**Crystals of space group Imma and their lattice parameter b, minimum optical phonon frequency, density and lattice parameter a**

The table lists the lattice parameter b, minimum optical phonon frequency, density and lattice parameter a of 14 crystals of space group Imma. All values were calculated with rigid-ion Morse in LAMMPS.

| crystal | b (Å) | min. optical phonon at Γ (cm⁻¹) | density (g/cm³) | a (Å) |
|---|---|---|---|---|
| ZnCoSiO4 | 5.81 | -144 | 5.19 | 5.79 |
| TiMnO3 | 7.59 | -58 | 4.67 | 5.42 |
| BaZrTi2O7 | 7.55 | 73 | 5.21 | 6.78 |
| MgCoGeO4 | 5.89 | 153 | 4.97 | 5.89 |
| MgZnGeO4 | 5.86 | 127 | 5.19 | 5.87 |
| LiTiCrO4 | 5.96 | 129 | 3.81 | 5.93 |
| BaZrSn2O7 | 7.66 | -91 | 6.42 | 7.16 |
| TiMnZnO4 | 5.99 | 121 | 4.88 | 6.09 |
| SrSnO3 | 8.10 | 31 | 6.31 | 5.75 |
| MgAl2O4 | 5.70 | 213 | 3.70 | 5.60 |
| TiZnO3 | 7.57 | -65 | 5.26 | 5.38 |
| ScAlO3 | 7.54 | 116 | 4.06 | 5.23 |
| BaTi2SnO7 | 7.41 | -51 | 5.59 | 6.81 |
| Mg2ZrO4 | 6.35 | 139 | 4.02 | 6.09 |

Of all entries, MgAl2O4 has the highest minimum optical phonon frequency (213 cm⁻¹). ZnCoSiO4 has the lowest (-144 cm⁻¹). The density tends to fall as the minimum optical phonon frequency rises. SrSnO3 and ZnCoSiO4 go against this tendency. The minimum optical phonon frequency of SrSnO3 is higher (31 cm⁻¹ against -144 cm⁻¹), yet its density is higher (6.31 g/cm³ against 5.19 g/cm³). Although MgZnGeO4 and LiTiCrO4 have similar minimum optical phonon frequencies, 127 cm⁻¹ and 129 cm⁻¹, their densities of 5.19 g/cm³ and 3.81 g/cm³ are clearly different. Negative values in the table denote imaginary phonon frequencies. An imaginary frequency shows that the structure is not stable in this form.